## Sheets that contain tellurium and their minimum direct gap, interlayer binding energy, mean nearest-neighbour distance and layer spacing

The table below lists the minimum direct gap, interlayer binding energy, mean nearest-neighbour distance and layer spacing of 7 sheets that contain tellurium, all calculated at the PBE+D3(BJ) level with Quantum ESPRESSO.

| crystal | form | minimum direct gap (eV) | binding energy of the two layers (J/m²) | mean nearest-neighbour distance (Å) | layer spacing (Å) |
|---|---|---|---|---|---|
| Sb2Te3 | turned 180°, Te over Sb | 0.48 | 0.44 | 3.0271 | 10.177 |
| Bi2TeSe2 | turned 180°, Se over Bi | 0.80 | 0.38 | 2.9417 | 9.877 |
| Sb2Te2Se | parallel, Te over Sb | 0.46 | 0.38 | 2.9491 | 10.151 |
| Bi2Te3 | parallel, Te over a deeper Te | 0.60 | 0.45 | 3.0960 | 10.140 |
| Bi2Te2Se | parallel, Te over Bi | 0.70 | 0.38 | 3.0491 | 10.248 |
| BiSbTe3 | parallel, Te over Sb | 0.61 | 0.39 | 3.0526 | 10.437 |
| InTe | turned 180°, Te over In | 1.11 | 0.30 | 2.8238 | 8.798 |

The interlayer binding energy is highest for Bi2Te3, with 0.45 J/m², and lowest for InTe, with 0.30 J/m². In most cases, the crystal with the larger mean nearest-neighbour distance of a given pair is also the one with the higher interlayer binding energy. The tendency does not hold for Bi2Te2Se and Sb2Te3. Although the mean nearest-neighbour distance of Bi2Te2Se is larger (3.0491 Å as against 3.0271 Å), its interlayer binding energy of 0.38 J/m² is lower than the 0.44 J/m² of Sb2Te3.